Listed below are 6 crystals that contain phosphorus together with their degree of spin polarisation near the Fermi level and maximum atomic spin moment, as calculated in SIESTA at the WC level. Structural relaxation was carried out earlier with PBEsol and not repeated for these calculations. Bear in mind that the mean atomic mass is a property of the formula alone and not an output of the calculations.

```
crystal     structure  degree of spin polarisation (%)  mean atomic mass (u)  max. spin moment of an atom (μB)
Mn3Pd3AsP2        P-6                             18.9                    69                             3.413
Mn3Ru3AsP2        P-6                             11.1                    67                             3.398
Mn3Co3AsP2        P-6                             59.3                    53                             2.699
Mn3Ni3AsP2        P-6                             55.1                    53                             2.352
VMnAsP           P3m1                              7.2                    53                             1.900
SrCo2P2        I4/mmm                             28.8                    53                             0.315
```

The largest maximum atomic spin moment in the table belongs to Mn3Pd3AsP2, at 3.413 μB, and the smallest to SrCo2P2, at 0.315 μB. There is a tendency, rather than a strict rule, for a larger maximum atomic spin moment to accompany a higher mean atomic mass.